Using PBE in Quantum ESPRESSO, I worked out the maximum shift of a host atom, density of states near the Fermi level and defect formation energy for 9 point defects in crystals that contain zirconium, and these calculated values make up the table below.

| crystal | crystal structure | defect | max. shift of a host atom (Å) | DOS within 0.4 eV of the Fermi level (states/eV per atom) | defect formation energy (eV) |
|---|---|---|---|---|---|
| ZrHfCN | R3m | Zr vacancy, cell of 27 atoms | 0.13 | 0.2 | 5.1 |
| Zr4CN3 | R-3m | C vacancy, cell of 31 atoms | 0.08 | 0.3 | 1.7 |
| ZrAl3 | I4/mmm | Al-on-Zr antisite, cell of 36 atoms | 0.04 | 0.3 | 0.7 |
| ZrHf2TiN4 | Pmm2 | N vacancy (site 1 of 4), cell of 31 atoms | 0.06 | 0.4 | 3.3 |
| ZrTiN2 | P4/mmm | H interstitial, cell of 33 atoms | 0.20 | 0.4 | 1.7 |
| ZrW2 | cubic Laves | W-on-Zr antisite, cell of 24 atoms | 0.02 | 0.5 | 1.2 |
| ZrOs2 | P6_3/mmc | Os vacancy (6-fold site), cell of 35 atoms | 0.05 | 0.9 | 2.9 |
| Zr | P6/mmm | Zr vacancy (14-fold site), cell of 35 atoms | 0.03 | 1.1 | 3.1 |
| ScZr | P3m1 | Zr-on-Sc antisite (site 3 of 5), cell of 40 atoms | 0.02 | 1.4 | −0.1 |

For the 4 crystals that contain nitrogen, the average maximum shift of a host atom comes to 0.12 Å, against 0.03 Å for the remaining crystals. The data suggest that the maximum shift of a host atom tends to decrease as the density of states near the Fermi level increases, even if not every crystal follows this. One exception concerns the N vacancy in ZrHf2TiN4 and the Al-on-Zr antisite in ZrAl3. The density of states near the Fermi level is higher for the N vacancy in ZrHf2TiN4 (0.4 states/eV per atom) than for the Al-on-Zr antisite in ZrAl3 (0.3 states/eV per atom), while the maximum shift of a host atom of the N vacancy in ZrHf2TiN4, at 0.06 Å, is larger than that of the Al-on-Zr antisite in ZrAl3, at 0.04 Å.

Only neutral defects are considered, and their energies assume that atoms are exchanged with the pure elements.